The change in volume per atom and distance to the site's neighbours of indium-doped crystals from calculation

The table that follows gives calculated values of change in volume per atom and distance to the site's neighbours for 10 indium-doped crystals. All calculations were run in SevenNet with SevenNet-l3i5.

| crystal | crystal structure | defect | change in volume (%) | mean distance to neighbours (Å) |
|---|---|---|---|---|
| Pb2TeSe | C2/m | In-doped, cell of 36 atoms | -0.552 | 3.18 |
| Cd2Hg2Te3Se | R3m | In-doped, cell of 32 atoms | 0.130 | 2.87 |
| Cd2SeS | P3m1 | In-doped, −2.4% biaxial strain in the (0001) plane, cell of 36 atoms | 0.159 | 2.59 |
| Hf2Al3Cu | R-3m | In-doped, cell of 24 atoms | 1.447 | 2.67 |
| SiGe3 | P3m1 | In-doped, cell of 32 atoms | 1.487 | 2.61 |
| MgGa3Ni4 | R-3m | In-doped, cell of 32 atoms | 1.715 | 2.63 |
| Mg2ZnO3 | P-6m2 | In-doped, cell of 48 atoms | 1.738 | 2.15 |
| Ge2SiN4 | P2_1/m | In-doped, cell of 28 atoms | 4.143 | 2.07 |
| Si3Ge3N8 | Imm2 | In-doped, cell of 28 atoms | 4.894 | 2.07 |
| SiGe3O8 | P2 | In-doped, cell of 24 atoms | 5.660 | 2.12 |

A larger distance to the site's neighbours generally goes along with a smaller change in volume per atom in this table. A comparison of In-doped MgGa3Ni4 with In-doped Cd2SeS runs the other way. With 2.63 Å against 2.59 Å, the distance to the site's neighbours of In-doped MgGa3Ni4 is larger, while its change in volume per atom, 1.715 % against 0.159 %, is larger. The crystals In-doped Mg2ZnO3 and In-doped SiGe3O8 have nearly the same distance to the site's neighbours (2.15 Å and 2.12 Å), yet they differ clearly in change in volume per atom, with 1.738 % and 5.660 %.